In this section we compare 6 crystals that contain silicon. With LDA in CP2K, we calculate their density of states near the Fermi level, shear modulus and elastic constant C11, which the table lists.

```
crystal,structure,DOS within 0.2 eV of the Fermi level (states/eV per atom),shear modulus (GPa),C11 (GPa)
VCo2Si2,I4/mmm,0.686,84.48,301.30
Ni3Si,Cu3Au type,0.529,124.81,387.47
Si3Ge,R-3m,0.440,63.30,183.53
Si5Pb,P3m1,0.114,45.73,141.13
SiGe2Pb,P3m1,0.090,39.20,117.41
SiGePbC,P3m1,0.080,59.93,184.99
```

The density of states near the Fermi level ranges from 0.080 states/eV per atom for SiGePbC up to 0.686 states/eV per atom for VCo2Si2. Crystals with a higher density of states near the Fermi level tend to have a higher shear modulus as well.

VCo2Si2 does not follow this trend. Its density of states near the Fermi level is higher than that of Ni3Si (0.686 states/eV per atom against 0.529 states/eV per atom), but its shear modulus is lower (84.48 GPa against 124.81 GPa). Averaged over the 3 crystals that contain lead, the density of states near the Fermi level is 0.095 states/eV per atom. For the remaining crystals, the mean is 0.552 states/eV per atom.